The values in the table below are the surface energy and mean nearest-neighbour distance of 16 films with (10-11) faces, calculated with MACE-MPA-0 using MACE.

```
crystal          crystal structure    film  surface energy (J/m²)  mean nearest-neighbour distance (Å)
Al4Ag(10-11)                  R-3m  10.0 Å                  0.860                                 2.72
AlAg(10-11)                   R-3m   7.7 Å                  0.784                                 2.70
Re(10-11)                 P6_3/mmc   8.7 Å                  3.097                                 2.65
Pt3Ru2(10-11)                 R-3m   7.0 Å                  2.272                                 2.63
Cu4Pt(10-11)                  R-3m   6.8 Å                  1.542                                 2.51
In2S3(10-11)                  R-3c   8.2 Å                 -0.001                                 2.50
Al4Ni(10-11)                  R-3m   7.3 Å                  1.076                                 2.49
FeNi2Pt2(10-11)               R-3m   4.6 Å                  1.960                                 2.41
Ni4Pd(10-11)                  R-3m   4.5 Å                  1.949                                 2.39
Ca2N(10-11)                   R-3m   9.1 Å                  0.608                                 2.36
Ni6MoSi6(10-11)             P6/mmm   7.4 Å                  1.813                                 2.33
La2O3(10-11)                 P-3m1  11.8 Å                  1.068                                 2.30
Mo2N(10-11)                   R-3m  12.3 Å                  1.724                                 2.12
ZnSnO3(10-11)                  R-3   8.9 Å                  1.523                                 2.01
SrTa2O6(10-11)               P-31m  10.4 Å                  0.679                                 1.98
AlGaO3(10-11)                  R-3  12.2 Å                  1.621                                 1.85
```

Of all the crystals in the table, Al4Ag(10-11) has the largest mean nearest-neighbour distance, at 2.72 Å, while AlGaO3(10-11) has the smallest, at 1.85 Å. In this set of crystals, knowing the surface energy tells you little about the mean nearest-neighbour distance.